The values below are calculated, not measured. They give the minimum direct gaps of 16 crystals of three elements, from r2SCAN runs in GPAW 26.7.0. The mean atomic mass comes from the formula alone, not from the calculations.

```
crystal,structure,mean atomic mass (u),minimum direct gap (eV)
ZrHfSe4,I-4m2,98,0.70
CdHgS2,Pca2_1,94,0.73
B2SbAs,Pm,55,0.96
ZrMoO5,I4mm,38,1.22
K4Br2O,I4/mmm,47,1.41
TaNbO5,I4mm,51,1.76
Mg4HgTe5,I-4,94,2.24
K2TeBr6,Fm-3m,76,2.38
CaTiO3,Pnma,27,2.84
TaNbO5,Pmc2_1,51,3.18
Ge2SiN4,I-42d,33,3.29
Mg3ZnS4,P3m1,33,3.31
Mg2SeS,P-4m2,40,3.47
MgWO4,P2/c,45,3.81
Si3GeO8,P2/m,24,4.83
MgSiN2,R-3m,20,6.08
```

Of all crystals here, MgSiN2 has the largest minimum direct gap. Its value is 6.08 eV. The smallest minimum direct gap belongs to ZrHfSe4, with 0.70 eV. As a rule, the mean atomic mass is lower where the minimum direct gap is larger. The rule does not always hold.

Compare MgWO4 and CaTiO3: minimum direct gap 3.81 eV and 2.84 eV, mean atomic mass 45 u and 27 u. Here the crystal with the larger minimum direct gap has the higher mean atomic mass, against the trend. Of the crystals here, 3 contain silicon. For them the mean minimum direct gap is 4.73 eV, against 2.15 eV for the others.